## Calculated values of surface energy, work function and density of states near the Fermi level for films with (110) faces

This brief records the surface energy, work function and density of states near the Fermi level calculated for 16 films with (110) faces. All values came from PBEsol calculations run in VASP 6.6.1.

```
crystal	crystal structure	film	surface energy (J/m²)	work function (eV)	DOS within 0.2 eV of the Fermi level (states/eV per atom)
TaC(110)	rock salt	15.7 Å	3.553	4.17	0.34
ScN(110)	rock salt	14.2 Å	2.942	3.20	0.06
HfCoW(110)	Fmmm	4.3 Å	2.592	4.08	1.30
TaNbP2(110)	Pmm2	8.2 Å	2.568	4.06	0.41
Ti2AlMo(110)	Heusler	6.7 Å	2.276	4.55	1.12
Ta2AlCu(110)	Pmmm	9.2 Å	2.268	4.69	0.80
NiSi(110)	Pnma	7.0 Å	2.255	4.66	0.40
Al3CoPtIr(110)	P4mm	4.1 Å	2.221	4.87	1.05
AlCoCu(110)	I4mm	10.0 Å	2.028	4.80	0.75
Fe2CoAu(110)	Pmmm	8.5 Å	1.867	5.01	0.97
MgRh(110)	CsCl type	8.7 Å	1.723	4.31	0.91
In2CoNi(110)	P4/mmm	4.4 Å	1.218	4.41	1.21
LaAg2(110)	Imma	8.0 Å	1.095	3.35	0.89
NiPdSi2(110)	P4mm	6.8 Å	1.069	4.86	0.33
LiMg2Pt(110)	Heusler	4.5 Å	1.031	3.58	0.55
Li2AlAg(110)	F-43m	8.8 Å	0.974	3.96	0.31
```

Of all entries, TaC(110) gave the highest surface energy (3.553 J/m²) and Li2AlAg(110) the lowest (0.974 J/m²). Sorting by the surface energy did not bring the work function into any clear order here. For the 3 entries that contain tantalum, the mean surface energy came to 2.796 J/m². For the others it came to 1.792 J/m².